**The maximum zone-centre phonon frequency without LO shift and volume per atom of crystals that contain titanium**

Here are the maximum zone-centre phonon frequency without LO shift and volume per atom I calculated for 9 crystals that contain titanium, using LDA as implemented in VASP 6.6.1.

| crystal | structure | max. phonon at Γ, no LO shift (cm⁻¹) | volume per atom (Å³) |
|---|---|---|---|
| TiCo2Bi | Heusler | 192 | 13.861 |
| Ba2LiLaTi4O12 | I4/mmm | 844 | 11.701 |
| Ba2HfTiO6 | Amm2 | 729 | 13.350 |
| Ba2ZrTiO6 | P4/mmm | 727 | 13.419 |
| ZrTiSi2 | Cmmm | 357 | 15.552 |
| TiGe | P6_3/mmc | 340 | 20.256 |
| Ba2ZrTiO6 | Amm2 | 723 | 13.571 |
| TiGe | zinc blende | 260 | 23.148 |
| BaTiO3 | P4mm | 508 | 12.439 |

Of all the crystals in the table, Ba2LiLaTi4O12 has the highest maximum zone-centre phonon frequency without LO shift, at 844 cm⁻¹, while TiCo2Bi has the lowest, at 192 cm⁻¹. The volume per atom tends to move opposite to the maximum zone-centre phonon frequency without LO shift, in the sense that crystals whose maximum zone-centre phonon frequency without LO shift is higher mostly have a smaller volume per atom. Ba2ZrTiO6 (P4/mmm) and BaTiO3 go against the trend. With a maximum zone-centre phonon frequency without LO shift of 727 cm⁻¹, Ba2ZrTiO6 (P4/mmm) lies above BaTiO3 at 508 cm⁻¹, while its volume per atom is larger, at 13.419 Å³ against 12.439 Å³.